The table below collects the change in volume per atom, maximum gap near the Fermi level and distance to the site's neighbours for 19 point defects in crystals that contain lead, computed with r2SCAN in the unnamed code.

| crystal | crystal structure | defect | change in volume (%) | max. gap near the Fermi level (eV) | mean distance to neighbours (Å) |
|---|---|---|---|---|---|
| Sn3Pb3SeS5 | Cm | 11.1% Li | −5.245 | 0.3 | 2.906 |
| Pb3O4 | Pbam | Al-doped, cell of 28 atoms | −4.695 | 1.1 | 1.993 |
| Pb3Se2S | Immm | Li-doped, cell of 30 atoms | −2.597 | 0.8 | 2.985 |
| Pb8Te3Se5 | P2/m | Li-doped, cell of 32 atoms | −2.259 | 0.6 | 3.054 |
| PbSe | rock salt | Ru-doped, cell of 54 atoms | −1.685 | 0.5 | 2.631 |
| MgPbTeSe | R3m | Ga-doped, cell of 28 atoms | −1.231 | 0.6 | 3.130 |
| ZrTi2Pb3O9 | Cmm2 | Al-doped, cell of 30 atoms | −1.167 | 2.5 | 1.796 |
| Mg3Pb4Se4S3 | R3m | 25% Sn | −0.998 | 0.4 | 2.977 |
| CdPbTeS | R3m | 7.69% As | −0.780 | 0.5 | 2.893 |
| Pb2Bi2Te5 | Cm | Sn-doped, cell of 36 atoms | −0.665 | 0.2 | 3.146 |
| PbSbS2Br | C2/m | P-doped, cell of 30 atoms | −0.490 | 1.0 | 2.755 |
| MgZr2PbS6 | Pmm2 | Ta-doped, cell of 30 atoms | −0.466 | 1.6 | 2.419 |
| SnPb5Te4S2 | Pm | Sb-doped, cell of 24 atoms | −0.369 | 0.6 | 3.136 |
| Pb5Se3S2 | C2/m | Bi-doped, cell of 30 atoms | −0.103 | 0.5 | 2.934 |
| MoPbO4 | I4_1/a | W-doped, cell of 24 atoms | 0.198 | 3.0 | 1.787 |
| MgPbO3 | R3c | Ga-doped, cell of 40 atoms | 0.286 | 1.2 | 2.024 |
| PbTiO3 | P4mm | 12.5% V | 0.322 | 1.2 | 1.904 |
| Mg2Pb4Se3S3 | Cm | Sb-doped, cell of 24 atoms | 1.625 | 0.5 | 3.060 |
| CaMo2PbO8 | I-4 | 12.5% Cl | 11.916 | 1.9 | 2.438 |

Of all the crystals here, W-doped MoPbO4 gives the largest maximum gap near the Fermi level, 3.0 eV, and Sn-doped Pb2Bi2Te5 the smallest maximum gap near the Fermi level, 0.2 eV. As a rough rule in this table, a larger maximum gap near the Fermi level goes along with a smaller distance to the site's neighbours, with some exceptions.

Not every pair fits. With 0.6 eV, Sb-doped SnPb5Te4S2 has a larger maximum gap near the Fermi level than Sn3Pb3SeS5 with 11.1% Li (0.3 eV), and still its distance to the site's neighbours of 3.136 Å is larger than that of Sn3Pb3SeS5 with 11.1% Li, 2.906 Å. The 6 crystals that contain oxygen have a mean maximum gap near the Fermi level of 1.8 eV, and the rest a mean of 0.6 eV.